# Calculated mean nearest-neighbour distance, effective electron mass and effective hole mass of crystals of space group R3m

Here are 16 crystals of space group R3m with their mean nearest-neighbour distance, effective electron mass and effective hole mass, all calculated with PBEsol in VASP 6.6.1.

\begin{tabular}{lrrr}
\hline
crystal & mean nearest-neighbour distance (Å) & electron mass (mₑ) & hole mass (mₑ) \\
\hline
Si3SnO8 & 1.634 & 0.77 & 2.13 \\
AlInO3 & 1.939 & 0.26 & 4.32 \\
AlB4As4N & 1.951 & 0.41 & 0.32 \\
KSiAsO & 2.037 & 0.33 & 0.99 \\
Mg4Zn3O7 & 2.111 & 0.32 & 1.21 \\
AlBAs2 & 2.180 & 0.32 & 0.22 \\
Zn3Be2Se4S & 2.290 & 0.15 & 0.34 \\
Zn3BeSe4 & 2.357 & 0.12 & 0.28 \\
Al4GaP5 & 2.365 & 0.33 & 0.32 \\
Al8As5P3 & 2.410 & 0.32 & 0.35 \\
Zn3Cd2Se4S & 2.441 & 0.08 & 0.27 \\
GaIn3P4 & 2.470 & 0.06 & 0.13 \\
AlIn3SbP3 & 2.492 & 0.07 & 0.15 \\
Mg2Zn2CdSe5 & 2.499 & 0.11 & 0.36 \\
Cd2SeS & 2.553 & 0.07 & 0.19 \\
Rb4ZnAsP & 2.929 & 0.25 & 1.73 \\
\hline
\end{tabular}

Rb4ZnAsP has the largest mean nearest-neighbour distance in the table, 2.929 Å, and Si3SnO8 the smallest, 1.634 Å. I see a tendency for the mean nearest-neighbour distance to be smaller in crystals whose effective electron mass is larger.

Compare Al4GaP5 with AlInO3. The effective electron mass is 0.33 mₑ for Al4GaP5 and 0.26 mₑ for AlInO3. The mean nearest-neighbour distance is 2.365 Å and 1.939 Å. So Al4GaP5 has the larger effective electron mass and yet the larger mean nearest-neighbour distance. One more counterexample involves Zn3Cd2Se4S and Rb4ZnAsP. For Zn3Cd2Se4S the effective electron mass is 0.08 mₑ, and for Rb4ZnAsP it is 0.25 mₑ, so Rb4ZnAsP has the larger effective electron mass, but the mean nearest-neighbour distance of Rb4ZnAsP (2.929 Å) is larger than that of Zn3Cd2Se4S (2.441 Å).